## Comparing crystals of space group Pc by net spin moment per atom and band gap on the k-point mesh

The following table holds results for 6 crystals of space group Pc, namely their net spin moment per atom and band gap on the k-point mesh. These were computed with r2SCAN in VASP. The calculations start from structures that were relaxed earlier with PBE+U. Zero stands for any gap under 0.1 eV.

| crystal | net moment per atom (μB) | gap on the k-point mesh (eV) |
|---|---|---|
| K2CoSiO4 | 0.4 | 2.1 |
| VMoSb2O8 | 0.2 | 0.6 |
| MnFeHgO4 | 0.0 | 0.6 |
| K5V2TlO7 | 0.1 | 0.6 |
| Li3Fe2Si2O8 | 0.0 | 0.0 |
| Fe4OF7 | 0.0 | 0.0 |

In this table, a larger band gap on the k-point mesh mostly goes along with a larger net spin moment per atom. Taken together, the 3 crystals in the table that contain iron have a mean net spin moment per atom of 0.0 μB. For the other crystals, the mean is 0.2 μB.

Calculations of this kind do not show whether all of these crystals can be made, and some of them exist only on paper.